The table lists the calculated mean nearest-neighbour distance, bulk modulus and transverse speed of sound of 8 crystals of space group P2_1/c, obtained with PBEsol in VASP.

| crystal | mean nearest-neighbour distance (Å) | bulk modulus (GPa) | transverse speed of sound (km/s) |
|---|---|---|---|
| RbInBr4 | 2.755 | 16.2 | 1.263 |
| PdPtSe2S2 | 2.284 | 39.9 | 1.742 |
| KAuO2 | 2.149 | 62.1 | 1.855 |
| MgAs4 | 2.484 | 49.0 | 2.388 |
| SrMgO4 | 1.736 | 105.4 | 3.440 |
| HfGeO4 | 1.921 | 224.3 | 3.738 |
| ZrSnO4 | 2.072 | 227.2 | 3.813 |
| FeAsS | 2.224 | 164.9 | 4.479 |

The bulk modulus ranges from 16.2 GPa for RbInBr4 to 227.2 GPa for ZrSnO4. Crystals with a higher transverse speed of sound generally have a higher bulk modulus. The tendency does not hold for MgAs4 and KAuO2: the transverse speed of sound of MgAs4 is higher (2.388 km/s against 1.855 km/s), while its bulk modulus is lower (49.0 GPa against 62.1 GPa). For the 4 crystals that contain oxygen, the mean bulk modulus is 154.8 GPa, against 67.5 GPa for the others.